Density and volume per atom across a set of crystals of three elements

Each row of the table is one of 8 crystals of three elements, and the columns give the density and volume per atom. These values were obtained by calculation with SOGGA11 in VASP.

| crystal | density (g/cm³) | volume per atom (Å³) |
|---|---|---|
| V3MoN4 (P-6m2) | 7.053 | 8.970 |
| CoPtO2 (R-3m) | 11.691 | 10.156 |
| NiPdB (P4/mbm) | 9.023 | 10.791 |
| V2GeC (P6_3/mmc) | 6.233 | 12.424 |
| V2GaC (P6_3/mmc) | 6.092 | 12.513 |
| Al2RuMo5 (P-4m2) | 8.822 | 14.935 |
| Ca2AuP (Heusler) | 5.354 | 23.887 |
| SiGe2Sn (P-4m2) | 4.917 | 24.659 |

For volume per atom, the table runs from 8.970 Å³ for V3MoN4 up to 24.659 Å³ for SiGe2Sn. In this table, volume per atom and density tend to pull against each other, with a larger volume per atom in most cases pairing with a lower density. The trend breaks for NiPdB and V3MoN4: NiPdB has a larger volume per atom (10.791 Å³, against 8.970 Å³ for V3MoN4), but the density of NiPdB is higher, at 9.023 g/cm³ against 7.053 g/cm³. The atoms of NiPdB are heavier on average than those of V3MoN4, at 59 u against 38 u. That is why NiPdB is denser, even though it has the larger volume per atom. We can also point to Al2RuMo5 and V2GeC as an exception. The values of volume per atom are 14.935 Å³ and 12.424 Å³, so Al2RuMo5 has the larger volume per atom. Its density, though, is higher than that of V2GeC, with 8.822 g/cm³ against 6.233 g/cm³. It may seem odd that Al2RuMo5 is denser than V2GeC even though it has the larger volume per atom. The reason is that its atoms are heavier on average, with 79 u against 47 u. If we take only the crystals that contain vanadium, there are 3 of them, and their mean volume per atom is 11.302 Å³. The remaining ones come to 16.886 Å³.